## Calculated shear modulus, phonon-limited resistivity at 300 K and bulk modulus of crystals of three elements

This table covers 10 crystals of three elements. The columns give shear modulus, phonon-limited resistivity at 300 K and bulk modulus, calculated with r2SCAN in the unnamed plane-wave code.

```json
[
  {"crystal": "TaNbGe (P3m1)", "shear modulus (GPa)": 36.28, "resistivity from phonons at 300 K (μΩ cm)": 25, "bulk modulus (GPa)": 162.86},
  {"crystal": "NbW2C3 (P-6m2)", "shear modulus (GPa)": 220.91, "resistivity from phonons at 300 K (μΩ cm)": 26, "bulk modulus (GPa)": 355.46},
  {"crystal": "W2SiGe (P-6m2)", "shear modulus (GPa)": 117.74, "resistivity from phonons at 300 K (μΩ cm)": 15, "bulk modulus (GPa)": 220.73},
  {"crystal": "Ti2AlB (P6_3/mmc)", "shear modulus (GPa)": 81.34, "resistivity from phonons at 300 K (μΩ cm)": 31, "bulk modulus (GPa)": 116.92},
  {"crystal": "ZrWN (P3m1)", "shear modulus (GPa)": 121.73, "resistivity from phonons at 300 K (μΩ cm)": 24, "bulk modulus (GPa)": 245.27},
  {"crystal": "ZrNbN (P3m1)", "shear modulus (GPa)": 107.35, "resistivity from phonons at 300 K (μΩ cm)": 30, "bulk modulus (GPa)": 211.58},
  {"crystal": "TiTaAl2 (P4/mmm)", "shear modulus (GPa)": 78.88, "resistivity from phonons at 300 K (μΩ cm)": 14, "bulk modulus (GPa)": 142.88},
  {"crystal": "TaNbSi (P3m1)", "shear modulus (GPa)": 40.53, "resistivity from phonons at 300 K (μΩ cm)": 21, "bulk modulus (GPa)": 164.99},
  {"crystal": "HfTiC2 (P4/mmm)", "shear modulus (GPa)": 190.08, "resistivity from phonons at 300 K (μΩ cm)": 18, "bulk modulus (GPa)": 247.14},
  {"crystal": "TiAlW2 (P4/mmm)", "shear modulus (GPa)": 89.16, "resistivity from phonons at 300 K (μΩ cm)": 17, "bulk modulus (GPa)": 189.69}
]
```

Ti2AlB has the highest phonon-limited resistivity at 300 K in the table, 31 μΩ cm. The lowest phonon-limited resistivity at 300 K belongs to TiTaAl2, with 14 μΩ cm. The shear modulus varies without clear relation to the phonon-limited resistivity at 300 K. 4 crystals contain niobium. Their mean phonon-limited resistivity at 300 K is 26 μΩ cm. For the others it is 20 μΩ cm.